**The Debye temperature, longitudinal speed of sound and volume per atom of crystals that contain thorium**

What follows is a set of 9 crystals that contain thorium, with the Debye temperature, longitudinal speed of sound and volume per atom of each worked out by calculation with PBEsol in the unnamed plane-wave code.

\begin{tabular}{lrrrr}
\hline
crystal & structure & elastic Debye temperature (K) & longitudinal speed of sound (km/s) & volume per atom (Å³) \\
\hline
ThYNi4B4C2 & Cmmm & 465.11 & 6.23 & 10.92 \\
ThCo2Si2 & I4/mmm & 410.62 & 5.57 & 15.24 \\
Th4SeS3O4 & I4mm & 348.23 & 5.05 & 17.63 \\
ThOs2Ge2 & I4/mmm & 302.50 & 4.54 & 18.03 \\
ThSi2 & P6/mmm & 313.62 & 4.83 & 19.91 \\
ThP & CsCl type & 270.86 & 4.27 & 21.58 \\
ThSc3As4 & Pm-3m & 347.00 & 5.16 & 22.18 \\
ThRh & Cmcm & 159.54 & 3.56 & 22.39 \\
ThLa3Zn2 & Fmm2 & 175.44 & 3.09 & 26.54 \\
\hline
\end{tabular}

Of all the crystals here, ThLa3Zn2 has the largest volume per atom, at 26.54 Å³, and ThYNi4B4C2 the smallest volume per atom, at 10.92 Å³. Where the volume per atom is larger, the Debye temperature is usually lower. The trend is not without exceptions. The volume per atom of ThSc3As4 is larger than that of ThOs2Ge2, 22.18 Å³ compared with 18.03 Å³, but the Debye temperature of ThSc3As4 is higher: 347.00 K against 302.50 K.